This memo covers 15 crystals of space group C2. For each one the table gives effective hole mass, band gap and density, as calculated with PBE in GPAW.

<table>
<tr><th>crystal</th><th>hole mass (mₑ)</th><th>band gap (eV)</th><th>density (g/cm³)</th></tr>
<tr><td>Zr3Hf3Ge2O16</td><td>1.991</td><td>4.15</td><td>7.5</td></tr>
<tr><td>Zr3Hf3Si2O16</td><td>2.333</td><td>4.14</td><td>7.1</td></tr>
<tr><td>Y2TaNbO8</td><td>1.825</td><td>3.71</td><td>6.4</td></tr>
<tr><td>Ge3Sn3N8</td><td>1.553</td><td>0.40</td><td>6.1</td></tr>
<tr><td>In2CdTe2Se2</td><td>0.193</td><td>0.72</td><td>5.3</td></tr>
<tr><td>GaAgSeS</td><td>0.230</td><td>0.50</td><td>5.0</td></tr>
<tr><td>Al2Ag2TeSe3</td><td>0.312</td><td>1.03</td><td>4.9</td></tr>
<tr><td>Al2Cu2TeSe3</td><td>0.299</td><td>0.80</td><td>4.8</td></tr>
<tr><td>Al2Ga3InAs6</td><td>0.094</td><td>0.53</td><td>4.6</td></tr>
<tr><td>Al2Cu2Se3S</td><td>0.431</td><td>1.02</td><td>4.4</td></tr>
<tr><td>ScInSi2O7</td><td>2.389</td><td>3.51</td><td>4.1</td></tr>
<tr><td>SrZrAl6O12</td><td>2.737</td><td>3.22</td><td>3.5</td></tr>
<tr><td>Al5Sb2AsP2</td><td>0.264</td><td>1.30</td><td>3.5</td></tr>
<tr><td>Al5Sb2P3</td><td>0.330</td><td>1.26</td><td>3.2</td></tr>
<tr><td>Sc2B2S5O</td><td>0.600</td><td>1.16</td><td>2.7</td></tr>
</table>

Sorting by band gap mostly sorts by effective hole mass as well: crystals with a larger band gap generally show a larger effective hole mass. Al5Sb2AsP2 goes against this: its band gap is larger than that of Ge3Sn3N8 (1.30 eV against 0.40 eV), yet its effective hole mass is smaller (0.264 mₑ against 1.553 mₑ).

Keep in mind that PBE tends to give band gaps below the measured values.